## Calculated distance to the site's neighbours, maximum atomic spin moment and substitution energy of manganese-doped crystals

The following table gives the distance to the site's neighbours, maximum atomic spin moment and substitution energy of 9 manganese-doped crystals. Every value in it was calculated with PBEsol in the unnamed code.

```
crystal,crystal structure,defect,mean distance to neighbours (Å),max. spin moment of an atom (μB),substitution energy (eV)
CoMo3B3,Cmcm,"Mn-doped, cell of 42 atoms",2.072,0.64,0.466
MoN,P6_3/mmc,"Mn-doped, −0.8% biaxial strain in the (0001) plane, cell of 32 atoms",2.133,2.46,0.726
TiMo3N4,P-6m2,"Mn-doped, cell of 32 atoms",2.166,1.86,0.834
HfTi2CN2,Imm2,"Mn-doped, cell of 30 atoms",2.172,2.57,3.477
HfMoN2,P-6m2,"Mn-doped, cell of 36 atoms",2.241,3.63,-0.171
FeNi,P4/mmm,"Mn-doped, cell of 32 atoms",2.486,2.58,0.312
FeCoPt2,P4/mmm,"Mn-doped, cell of 32 atoms",2.669,3.33,-0.133
W,bcc,"Mn-doped, cell of 32 atoms",2.708,1.90,0.648
TiAu2,I4/mmm,"Mn-doped, cell of 27 atoms",2.806,4.10,1.298
```

Broadly, I see distance to the site's neighbours and maximum atomic spin moment rising and falling together here, in the sense that a larger distance to the site's neighbours tends to come with a larger maximum atomic spin moment. I would point to Mn-doped W and Mn-doped HfMoN2 as a case that goes against this. Although Mn-doped W has the larger distance to the site's neighbours (2.708 Å, compared with 2.241 Å), its maximum atomic spin moment (1.90 μB) is smaller than that of Mn-doped HfMoN2 (3.63 μB). Of the crystals in the table, Mn-doped TiAu2 has the largest maximum atomic spin moment (4.10 μB) and Mn-doped CoMo3B3 the smallest (0.64 μB).

The defect energies refer to neutral defects, with atoms taken from or given to the pure elements.